### Films with (100) faces that contain antimony: calculated density of states near the Fermi level and work function

The density of states near the Fermi level and work function of 6 films with (100) faces that contain antimony have been calculated with r2SCAN, using VASP. The results are collected in the following table. The structures used here had been relaxed beforehand with PBE.

| crystal | crystal structure | film | DOS within 0.2 eV of the Fermi level (states/eV per atom) | work function (eV) |
|---|---|---|---|---|
| Cu2Sb(100) | P4/nmm | 10.1 Å | 0.29 | 4.645 |
| GaSb(100) | I-4m2 | 13.9 Å | 0.41 | 4.289 |
| BaCuSbF(100) | P4/nmm | 9.0 Å | 0.49 | 3.895 |
| LaCuSbO(100) | P4/nmm | 4.1 Å | 0.74 | 4.543 |
| LuZrSb(100) | I4/mmm | 8.5 Å | 1.08 | 3.778 |
| La2Sb(100) | I4/mmm | 4.7 Å | 1.71 | 2.754 |

The smallest work function was calculated for La2Sb(100) and the largest for Cu2Sb(100), with values of 2.754 eV and 4.645 eV respectively. Where the density of states near the Fermi level is higher, the work function is mostly smaller. An exception is found in LaCuSbO(100) and GaSb(100): the density of states near the Fermi level of LaCuSbO(100) is higher (0.74 states/eV per atom against 0.41 states/eV per atom), yet its work function is larger (4.543 eV against 4.289 eV).